Listed here are 10 crystals of space group Fm-3m with their formation energy and mean nearest-neighbour distance. These are calculated values, obtained with SevenNet-l3i5 in SevenNet, not measurements.

```
crystal    formation energy (eV/atom)  mean nearest-neighbour distance (Å)
NaLaRu2O6                     -1.5972                               2.1326
YNbCd2O6                      -1.8587                               2.2052
Ba2TiNbO6                     -2.9324                               2.2090
BaSrTa2O6                     -2.8620                               2.2198
Ca2ZrHfO6                     -3.1557                               2.2291
InF3                          -1.9615                               2.3206
Mn3Al                         -0.1230                               2.4734
La2TiGaS6                     -1.3398                               2.5637
Cs3LuBr6                      -1.9351                               3.1341
Cs3LaBr6                      -1.9612                               3.2932
```

For these crystals the mean nearest-neighbour distance and the formation energy appear unrelated, at least in any way that is clear from the table. A similar mean nearest-neighbour distance does not guarantee a similar formation energy. For YNbCd2O6 and Ca2ZrHfO6 the mean nearest-neighbour distance is 2.2052 Å and 2.2291 Å, while the formation energy is -1.8587 eV/atom and -3.1557 eV/atom.